This table lists the Fermi velocity and density of states near the Fermi level of 10 crystals of three elements, which I calculated with LAK in VASP. The geometries were relaxed with PBEsol in a separate step before I ran these calculations. Note on the mean atomic mass: it is derived from the formula, not from the calculations.

```
crystal	structure	mean atomic mass (u)	mean Fermi velocity (×10⁵ m/s)	DOS within 0.2 eV of the Fermi level (states/eV per atom)
TaSiC2	P3m1	58.26	3.3	0.451
HfNi2W	Pmmm	119.93	3.6	0.913
ZrMoN2	P-3m1	53.80	3.7	0.291
InAuSe2	P3m1	117.43	3.9	0.158
ZrWN2	P-3m1	75.77	4.0	0.258
MnCo2Ni	P4/mmm	57.87	4.6	0.572
Al2NiRh	P4/mmm	53.89	4.8	0.409
ZrMoN2	R-3m	53.80	4.9	0.504
InAlSb2	P-6m2	96.33	5.6	0.641
HgPbBi2	P4/mmm	206.44	9.9	0.501
```

The density of states near the Fermi level is highest for HfNi2W, at 0.913 states/eV per atom, and lowest for InAuSe2, at 0.158 states/eV per atom. In this table I see no clear relation between the Fermi velocity and the density of states near the Fermi level.